Results for crystals of space group C2/c: minimum direct gaps

The table lists the minimum direct gaps of 9 crystals of space group C2/c, calculated with LDA in Quantum ESPRESSO 7.5. The crystal structures were relaxed beforehand with PBEsol. Unlike the other columns, the mean atomic mass needs no calculation and follows from the formula.

| crystal | minimum direct gap (eV) | mean atomic mass (u) |
|---|---|---|
| MgSiO3 | 4.72 | 20 |
| CdSe2O5 | 3.21 | 44 |
| SbO2 | 2.30 | 51 |
| MgGeO3 | 2.56 | 29 |
| NaLiV2O6 | 3.13 | 23 |
| MgSe2O5 | 3.46 | 33 |
| CsSbO2 | 2.35 | 72 |
| CsReN2F2 | 1.09 | 64 |
| CaTiSiO5 | 3.14 | 25 |

At the two ends of the minimum direct gap range are MgSiO3, with 4.72 eV, and CsReN2F2, with 1.09 eV. There is a general tendency for the minimum direct gap to be smaller in crystals where the mean atomic mass is higher. The tendency does not hold for MgSe2O5 and NaLiV2O6. With a mean atomic mass of 33 u against 23 u, MgSe2O5 still has a minimum direct gap of 3.46 eV, which is larger than the 3.13 eV of NaLiV2O6.

Not every crystal listed here is known to be possible to make, and some exist only as calculations.